**Calculated electron affinity, ionisation energy and minimum direct gap for films that contain sulfur**

We calculated the electron affinity, ionisation energy and minimum direct gap of 10 films that contain sulfur with HSE06@PBE, using GPAW 26.7.0, and the results are collected in the table. Before these calculations, the structures had been relaxed with a different method, PBEsol.

```json
[
  {"crystal": "Ag3PS4(100)", "crystal structure": "Pmn2_1", "film": "11.3 Å", "electron affinity (eV)": 3.43, "ionisation energy (eV)": 6.36, "minimum direct gap (eV)": 2.925},
  {"crystal": "ZnS(11-20)", "crystal structure": "P6_3mc", "film": "9.5 Å", "electron affinity (eV)": 3.16, "ionisation energy (eV)": 6.94, "minimum direct gap (eV)": 3.784},
  {"crystal": "InS(001)", "crystal structure": "Pnnm", "film": "3.9 Å", "electron affinity (eV)": 3.83, "ionisation energy (eV)": 5.93, "minimum direct gap (eV)": 2.220},
  {"crystal": "MgS(001)", "crystal structure": "rock salt", "film": "5.2 Å", "electron affinity (eV)": 2.11, "ionisation energy (eV)": 6.45, "minimum direct gap (eV)": 4.429},
  {"crystal": "SrS(001)", "crystal structure": "rock salt", "film": "9.0 Å", "electron affinity (eV)": 1.62, "ionisation energy (eV)": 5.23, "minimum direct gap (eV)": 3.607},
  {"crystal": "GeSnS2(010)", "crystal structure": "Cm", "film": "3.9 Å", "electron affinity (eV)": 3.56, "ionisation energy (eV)": 5.34, "minimum direct gap (eV)": 2.034},
  {"crystal": "Cd3Se2S(010)", "crystal structure": "Imm2", "film": "12.7 Å", "electron affinity (eV)": 4.30, "ionisation energy (eV)": 6.35, "minimum direct gap (eV)": 2.053},
  {"crystal": "ZrSO(001)", "crystal structure": "P2_13", "film": "5.7 Å", "electron affinity (eV)": 2.59, "ionisation energy (eV)": 6.09, "minimum direct gap (eV)": 3.676},
  {"crystal": "AgBi2S3Br(010)", "crystal structure": "P2_1/m", "film": "6.0 Å", "electron affinity (eV)": 4.49, "ionisation energy (eV)": 6.23, "minimum direct gap (eV)": 1.937},
  {"crystal": "Mg2SeS(11-20)", "crystal structure": "R-3m", "film": "7.5 Å", "electron affinity (eV)": 3.29, "ionisation energy (eV)": 5.76, "minimum direct gap (eV)": 2.478}
]
```

No crystal in the table exceeds MgS(001) in minimum direct gap, which reaches 4.429 eV there, and none falls below AgBi2S3Br(010), at 1.937 eV. If we compare the electron affinity with the minimum direct gap, the one generally rises as the other falls, though not in every case. The tendency does not always hold. For ZnS(11-20) the electron affinity is 3.16 eV, for SrS(001) it is 1.62 eV. The minimum direct gap of ZnS(11-20) is 3.784 eV, which is larger than the 3.607 eV of SrS(001).